PBEsol calculations in GPAW 26.7.0 supplied the density, minimum direct gap and mean nearest-neighbour distance of the 12 crystals that contain caesium in the following table.

| crystal | structure | density (g/cm³) | minimum direct gap (eV) | mean nearest-neighbour distance (Å) |
|---|---|---|---|---|
| Cs2TiF6 | P-3m1 | 4.36 | 5.04 | 2.16 |
| Cs2KLiCl4 | P4mm | 2.73 | 4.09 | 2.83 |
| Cs3MgBr5 | I4/mcm | 3.91 | 3.87 | 2.99 |
| CsNaICl | P4/mmm | 3.10 | 3.40 | 3.24 |
| CsBrF | I4/mmm | 4.28 | 2.62 | 2.57 |
| CsAgCl2 | Cmcm | 4.54 | 2.62 | 2.75 |
| CsIO3 | R3m | 5.21 | 2.36 | 2.12 |
| Cs2Pb2BrCl5 | Cmmm | 4.29 | 1.79 | 2.99 |
| CsHgBr3 | P6_3/mmc | 5.50 | 1.67 | 3.02 |
| CsPbIBr2 | P4/mmm | 4.80 | 1.18 | 3.22 |
| Cs3Bi | Fm-3m | 5.20 | 0.85 | 3.98 |
| Cs2LiInBr6 | P4/mmm | 4.39 | 0.62 | 2.85 |

The largest minimum direct gap belongs to Cs2TiF6 (5.04 eV) and the smallest to Cs2LiInBr6 (0.62 eV). On the whole, the minimum direct gap is smaller where the density is higher. An exception is CsIO3: its density is higher than that of Cs2LiInBr6 (5.21 g/cm³ against 4.39 g/cm³), yet its minimum direct gap is larger (2.36 eV against 0.62 eV). Cs2TiF6 and CsBrF have almost the same density (4.36 g/cm³ and 4.28 g/cm³) but a clearly different minimum direct gap (5.04 eV and 2.62 eV).